**Results for crystals of the WC type, lattice parameter c, mean nearest-neighbour distance, product of resistivity and mean free path and Drude plasma energy**

For 7 crystals of the WC type, lattice parameter c, mean nearest-neighbour distance, product of resistivity and mean free path and Drude plasma energy were computed with PBEsol, using ABINIT, and are collected below.

\begin{tabular}{lrrrr}
\hline
crystal & c (Å) & mean nearest-neighbour distance (Å) & resistivity × mean free path (×10⁻¹⁶ Ω m²) & Drude plasma energy (eV) \\
\hline
VN & 2.6222 & 2.04 & 49.468 & 1.7 \\
MoC & 2.8077 & 2.18 & 16.150 & 4.3 \\
WN & 2.8838 & 2.18 & 5.190 & 8.5 \\
NbN & 2.8578 & 2.22 & 57.761 & 1.6 \\
LiPd & 4.1511 & 2.61 & 10.259 & 6.3 \\
LiPt & 4.2170 & 2.63 & 9.702 & 6.9 \\
LiAg & 4.4110 & 2.76 & 9.186 & 7.5 \\
\hline
\end{tabular}

Range of mean nearest-neighbour distance: from 2.04 Å for VN up to 2.76 Å for LiAg. Sorting by lattice parameter c roughly sorts by mean nearest-neighbour distance as well, with a larger lattice parameter c usually meaning a larger mean nearest-neighbour distance. Not every pair follows the tendency. The lattice parameter c of WN is larger than that of NbN (2.8838 Å versus 2.8578 Å), while its mean nearest-neighbour distance of 2.18 Å is smaller than the 2.22 Å of NbN.